# Crystals that contain silicon: volume per atom and formation energy

For 8 crystals that contain silicon, we calculated the volume per atom and formation energy with r2SCAN in VASP 6.6.1, and the results are listed in the table. One column is not a result of the calculations at all: the mean atomic mass is given by the formula.

```
crystal             volume per atom (Å³)  mean atomic mass (u)  formation energy (eV/atom)
Hf3SiO8 (Cmmm)                    11.156                 57.63                      -3.542
NiIrSi (P-62m)                    12.162                 93.00                      -0.526
In2SiGeO7 (C2/m)                  12.498                 40.21                      -2.198
CoNi2Ru2Si10 (R3m)                13.579                 43.95                      -0.349
ZrTi2NbSi6Ge2 (C2)                15.221                 49.47                      -0.471
Pt4SiGe3 (Pm)                     16.100                128.29                      -0.529
Si13Ge (R3)                       20.277                 31.27                       0.002
LiSiPb (P6_3/mmc)                 21.117                 80.74                       0.128
```

You will see that formation energy and volume per atom tend to rise together: where the formation energy is higher, the volume per atom is mostly larger as well. A counterexample is CoNi2Ru2Si10, which has a higher formation energy than Pt4SiGe3 (-0.349 eV/atom against -0.529 eV/atom) and still a volume per atom that is smaller (13.579 Å³ against 16.100 Å³). If we sort the table by volume per atom, LiSiPb comes out on top with 21.117 Å³ and Hf3SiO8 at the bottom with 11.156 Å³.